## A computational survey of band gaps in crystals that contain germanium

For 7 crystals that contain germanium, the band gaps were determined by calculation. The method was PBEsol and the code was FLEUR MaX-R8.1. All structures had been optimised with PBE before the present calculations. Unlike the other columns, the mean atomic mass is determined by the formula and not by calculation.

```json
[
  {"crystal": "NiPt3Si3Ge", "structure": "Pm", "band gap (eV)": 0.000, "mean atomic mass (u)": 100},
  {"crystal": "Ni2Ge", "structure": "Pnma", "band gap (eV)": 0.000, "mean atomic mass (u)": 63},
  {"crystal": "Ni2SiGe", "structure": "P2_1", "band gap (eV)": 0.000, "mean atomic mass (u)": 55},
  {"crystal": "SiGe", "structure": "zinc blende", "band gap (eV)": 0.512, "mean atomic mass (u)": 50},
  {"crystal": "Hf2SiGeO8", "structure": "Immm", "band gap (eV)": 1.493, "mean atomic mass (u)": 49},
  {"crystal": "Zr2HfGeO8", "structure": "P1", "band gap (eV)": 3.884, "mean atomic mass (u)": 47},
  {"crystal": "GeSiC2", "structure": "P-4m2", "band gap (eV)": 1.390, "mean atomic mass (u)": 31}
]
```

Among the 3 crystals that contain nickel, the mean band gap is 0.000 eV. The remaining crystals have a mean of 1.820 eV. A larger band gap is, for the most part, accompanied by a lower mean atomic mass. One exception is Hf2SiGeO8 relative to GeSiC2. The band gap is 1.493 eV for Hf2SiGeO8 and 1.390 eV for GeSiC2, but the mean atomic mass of Hf2SiGeO8, 49 u, is higher than the 31 u of GeSiC2. Band gaps from PBEsol are usually underestimated in comparison with measurement. Whether all of these crystals can actually be prepared is not addressed by calculations of this type, and several exist only in theory.